For each of 6 films that contain silver, the table gives the maximum atomic spin moment and work function as calculated with PBE in VASP.

```
crystal,crystal structure,film,max. spin moment of an atom (μB),work function (eV)
CrAgSe2(11-20),R3m,7.5 Å,3.0,4.840
CrAgTe2(11-20),R3m,4.1 Å,3.2,4.821
Co3Ag2Rh(11-20),–,"8 Å, Rh at the surface",2.0,4.464
NiAg(11-20),WC type,9.6 Å,0.5,4.290
GaCoAgO3(100),Pmn2_1,6.0 Å,2.6,4.213
Li2TiAg3(110),–,"13 Å, Ti at the surface",0.5,4.030
```

Extremes of work function: maximum 4.840 eV (CrAgSe2(11-20)), minimum 4.030 eV (Li2TiAg3(110)). A larger work function mostly goes with a larger maximum atomic spin moment in these crystals. A deviation: CrAgSe2(11-20) has work function 4.840 eV and maximum atomic spin moment 3.0 μB, while CrAgTe2(11-20) has work function 4.821 eV and maximum atomic spin moment 3.2 μB. Although the work function of CrAgSe2(11-20) is larger, its maximum atomic spin moment is smaller.